Crystals of three elements, band gaps

Table of band gaps, calculated with PBE+D3 in VASP 6.6.1, covering 9 crystals of three elements. Geometries: taken from a prior relaxation with PBEsol. Mean atomic mass comes straight from the formula, not from the calculations.

```
crystal  structure  band gap (eV)  mean atomic mass (u)
Si2GeN4     P2_1/m          3.585                  26.4
La2SeO6       C2/c          3.305                  50.3
Mg4Se3S         Cm          2.776                  45.8
MgZnO2        Amm2          1.846                  30.4
AgNO3          R3c          1.583                  34.0
MgSiN2         R3m          1.543                  20.1
InAlSb2       P3m1          0.473                  96.3
AuTe2I        Pmma          0.000                 144.8
CaCO          I4mm          0.000                  22.7
```

Plotted against the mean atomic mass, the band gap would show no clear pattern for these entries.